Elastic constant C12 and mean nearest-neighbour distance of crystals that contain yttrium

Here are the elastic constant C12 and mean nearest-neighbour distance of 7 crystals that contain yttrium, as obtained from optB88-vdW calculations with CP2K.

```
crystal           C12 (GPa)  mean nearest-neighbour distance (Å)
Y2Ge2Te5 (P-3m1)      17.56                                 3.03
YS (rock salt)        24.57                                 2.76
YB6 (Pm-3m)           30.76                                 1.82
YZn (CsCl type)       47.33                                 3.09
YCd (CsCl type)       51.47                                 3.24
YIn (CsCl type)       55.92                                 3.26
YAg (CsCl type)       56.49                                 3.15
```

There is a tendency for the elastic constant C12 to be higher where the mean nearest-neighbour distance is larger. Y2Ge2Te5 has a larger mean nearest-neighbour distance than YB6 (3.03 Å vs. 1.82 Å), yet the elastic constant C12 of Y2Ge2Te5 is lower: 17.56 GPa vs. 30.76 GPa. Of all entries, YAg has the highest elastic constant C12 (56.49 GPa), while the elastic constant C12 of Y2Ge2Te5 is lowest (17.56 GPa).